Results for films with (110) faces: work function, mean nearest-neighbour distance and surface energy

For each of 20 films with (110) faces, the work function, mean nearest-neighbour distance and surface energy were calculated with PBEsol using VASP and are given in the table below.

```
crystal        crystal structure    film  work function (eV)  mean nearest-neighbour distance (Å)  surface energy (J/m²)
CrB4(110)                   Immm   9.7 Å                 5.3                                1.775                    2.7
ZnO(110)               rock salt   7.6 Å                 5.0                                2.061                    1.7
NiPdSi2(110)                P4mm   4.6 Å                 4.9                                2.340                    1.1
FeCo3(110)                  Pmmm   8.0 Å                 5.2                                2.412                    2.5
MnAlNi2(110)             Heusler   4.0 Å                 4.6                                2.413                    2.0
AlCuRu(110)         half-Heusler   7.9 Å                 4.6                                2.425                    1.7
VSbSe4(110)                 Imma  10.3 Å                 5.2                                2.451                    0.2
FeW3(110)                  Fm-3m   4.4 Å                 4.7                                2.478                    3.1
NiMo(110)                 P4/mmm  11.1 Å                 4.4                                2.525                    2.8
Rh(110)                      fcc   5.3 Å                 4.8                                2.582                    3.0
MgZrGaRu(110)              F-43m   9.1 Å                 3.6                                2.619                    1.4
Ti2ZnPd(110)              P4/mmm   4.5 Å                 4.6                                2.643                    1.8
W(110)                       bcc   8.9 Å                 4.9                                2.675                    3.5
CdPtPb(110)         half-Heusler   4.6 Å                 4.0                                2.712                    0.8
NbTe4(110)                P4/mcc  18.4 Å                 4.1                                2.835                    0.3
Li3Cd(110)                 Fm-3m   4.7 Å                 3.1                                2.851                    0.6
TeSe(110)                 P4/mmm  11.6 Å                 4.8                                2.865                    0.2
CdAg(110)              CsCl type   9.4 Å                 4.4                                2.880                    0.9
CaCd(110)              CsCl type  10.7 Å                 3.2                                3.186                    0.7
Sr(110)                      bcc   6.6 Å                 2.5                                3.900                    0.4
```

The work function and the mean nearest-neighbour distance tend to move in opposite directions. Where the work function is larger, the mean nearest-neighbour distance is mostly smaller. TeSe(110) departs from the tendency relative to NiMo(110): a larger work function (4.8 eV against 4.4 eV) with a larger mean nearest-neighbour distance (2.865 Å against 2.525 Å). The extremes of mean nearest-neighbour distance are 3.900 Å for Sr(110) and 1.775 Å for CrB4(110).